### Crystals of three elements: maximum atomic spin moments

For 18 crystals of three elements, the maximum atomic spin moments were calculated with r2SCAN, using VASP. The results are given in the following table. The crystal structures had been relaxed beforehand with PBE+U. Values of the mean atomic mass were taken from the chemical formula and did not come from the calculations.

```
crystal    structure  mean atomic mass (u)  max. spin moment of an atom (μB)
Ba3CrF10        Cmcm                  46.7                               2.1
Mn2Tl14O9         P3                 124.6                               4.4
Ba2Fe3O5        P2/m                  52.2                               3.6
KNi3F7          Imma                  31.7                               1.8
Rb2Ni6O7        Pnnm                  42.3                               1.6
VAl2O5      I4_1/amd                  23.1                               1.0
V7MnO12          R-3                  30.2                               4.6
V2InO4      I4_1/amd                  40.1                               2.2
Cr3AgF10      P6_3mc                  32.4                               2.9
ScFeO3            Cc                  29.8                               4.0
CoCuF3          R-3c                  35.9                               2.8
Mn2SO6      P4_2/mnm                  26.4                               3.7
Tl3NiF6        Fm-3m                  78.6                               1.6
VTeO4         P2_1/c                  40.4                               1.1
CrCu3F6       I4/mmm                  35.7                               3.0
Sr4CrO6         C2/c                  45.3                               2.0
Mg3Mn9O16         C2                  29.4                               4.4
BaFe7O9         Pmm2                  39.5                               3.9
```

The maximum atomic spin moment ranged from 1.0 μB for VAl2O5 to 4.6 μB for V7MnO12. The maximum atomic spin moment did not follow the mean atomic mass in any recognizable way among these crystals. Separating the 4 crystals that contain manganese from the others gave a mean maximum atomic spin moment of 4.3 μB for the former and 2.4 μB for the latter.